A table of formation energy, density of states near the Fermi level and volume per atom for crystals that contain tin

This table gathers formation energy, density of states near the Fermi level and volume per atom for 11 crystals that contain tin. All of them came from PBEsol calculations run in VASP 6.6.1.

```
crystal       structure  formation energy (eV/atom)  DOS within 0.2 eV of the Fermi level (states/eV per atom)  volume per atom (Å³)
Hg2SnS3            Immm                      -0.224                                                       0.26                  21.2
HgSnAsN             R3m                       0.441                                                       0.52                  21.3
Na2Mg5Sn3        I4/mmm                      -0.196                                                       0.33                  25.5
Cu2Ag2Au3Sn2       P3m1                      -0.022                                                       0.26                  17.0
NiPdSn2           P-3m1                      -0.427                                                       0.49                  18.2
NbSn2BiO6        P4/mmm                      -1.414                                                       0.25                  14.7
Li5AlAgSn           R3m                      -0.263                                                       0.32                  16.6
Li2SnPbO4         P-6m2                      -1.500                                                       0.15                  14.3
AlCuSn             I4mm                       0.062                                                       0.37                  17.6
SnC                R-3m                       0.788                                                       0.15                  16.4
MoSnPbC            P3m1                       0.916                                                       0.64                  20.4
```

Broadly, the crystals with the larger volumes per atom were also those with the higher densities of states near the Fermi level. A counterexample came from Hg2SnS3 and AlCuSn: with 21.2 Å³ the volume per atom of Hg2SnS3 was larger than the 17.6 Å³ of AlCuSn, but its density of states near the Fermi level of 0.26 states/eV per atom was lower than 0.37 states/eV per atom. Hg2SnS3 and HgSnAsN matched closely in volume per atom, with 21.2 Å³ and 21.3 Å³, while their densities of states near the Fermi level of 0.26 states/eV per atom and 0.52 states/eV per atom were clearly apart. Among these crystals, Na2Mg5Sn3 had the largest volume per atom, at 25.5 Å³, and Li2SnPbO4 the smallest, at 14.3 Å³.